# Computed values of maximum atomic spin moment and density of states near the Fermi level across point defects in crystals that contain cobalt

This section reports calculated maximum atomic spin moment and density of states near the Fermi level for 12 point defects in crystals that contain cobalt. All values were obtained with PBEsol as implemented in Quantum ESPRESSO.

```
crystal      crystal structure                               defect  max. spin moment of an atom (μB)  DOS within 0.4 eV of the Fermi level (states/eV per atom)
Al2Co                CdI2 type  Al-on-Co antisite, cell of 27 atoms                             0.001                                                       0.63
Al5Co2NiCu2               P4mm                               10% Si                             0.416                                                       0.38
Al3CoPtRu                 P4mm           Ni-doped, cell of 24 atoms                             0.489                                                       0.39
CoCuO4                    Cmmm           Au-doped, cell of 24 atoms                             0.970                                                       0.66
CoRuSi                   P-62m                             16.7% Ni                             1.154                                                       1.04
Al2CoNi3                  P4mm           Zn-doped, cell of 24 atoms                             1.201                                                       0.97
Fe3CoB4                   Amm2           Mn-doped, cell of 24 atoms                             1.671                                                       0.69
Co                         hcp                             6.25% Au                             1.721                                                       0.89
Co3Cu3Pt2                 P4mm                             12.5% Ir                             1.850                                                       0.86
CoPt                      R-3m                               25% Zn                             1.854                                                       1.09
Co3Ni3Pt2                 P4mm                             16.7% Zn                             1.859                                                       1.14
CdCoO2                    R-3m                               25% Ga                             2.441                                                       0.68
```

Crystals with a larger maximum atomic spin moment tend to have a higher density of states near the Fermi level as well, although the relation is not strict. The tendency does not hold for CdCoO2 with 25% Ga and CoRuSi with 16.7% Ni: with 2.441 μB the maximum atomic spin moment of CdCoO2 with 25% Ga is larger than the 1.154 μB of CoRuSi with 16.7% Ni, while the density of states near the Fermi level of CdCoO2 with 25% Ga, 0.68 states/eV per atom, is lower than that of CoRuSi with 16.7% Ni, 1.04 states/eV per atom. The 4 crystals that contain aluminium have a mean maximum atomic spin moment of 0.527 μB, compared with 1.690 μB for the remaining ones. The largest maximum atomic spin moment in the table belongs to CdCoO2 with 25% Ga (2.441 μB), the smallest to the Al-on-Co antisite in Al2Co (0.001 μB).